## Calculated lattice parameter b and mean nearest-neighbour distance of crystals of space group Fmm2 that contain antimony

This table gives lattice parameter b and mean nearest-neighbour distance for 12 crystals of space group Fmm2 that contain antimony. None of these values are measured. They come from PET-MAD-S 1.6 calculations carried out in UPET 0.3.1. The mean atomic mass is included for reference. It is fixed by the formula, not computed.

```
crystal,b (Å),mean atomic mass (u),mean nearest-neighbour distance (Å)
Ag12Sn3Sb,12.018,111,2.95
Pd12Sn3Sb,11.639,110,2.77
GaIn3Sb2As2,8.807,101,2.60
AlAg12SiSb2,12.038,100,2.86
Ga2In2Sb3P,8.752,96,2.55
Ga3InSb2As2,8.513,90,2.55
AlIn3Sb2P2,8.660,85,2.54
Al2Ga2Sb3As,8.543,79,2.55
Cu12Sn3Sb,10.993,78,2.62
Ga2In2SbP3,8.277,73,2.46
Al2Ga2SbAs3,8.205,67,2.49
Mg6BiSbAs2,9.288,63,2.73
```

- Crystals with a larger lattice parameter b mostly have a larger mean nearest-neighbour distance as well, though this is a tendency and not a strict rule.
- The trend does not hold for AlIn3Sb2P2 and Ga3InSb2As2. The lattice parameter b is 8.660 Å for AlIn3Sb2P2 and 8.513 Å for Ga3InSb2As2, while the mean nearest-neighbour distance is 2.54 Å and 2.55 Å respectively, so the mean nearest-neighbour distance of AlIn3Sb2P2 is smaller.
- Averaged over the 3 crystals that contain tin, the lattice parameter b is 11.550 Å. For the remaining crystals the mean is 9.009 Å.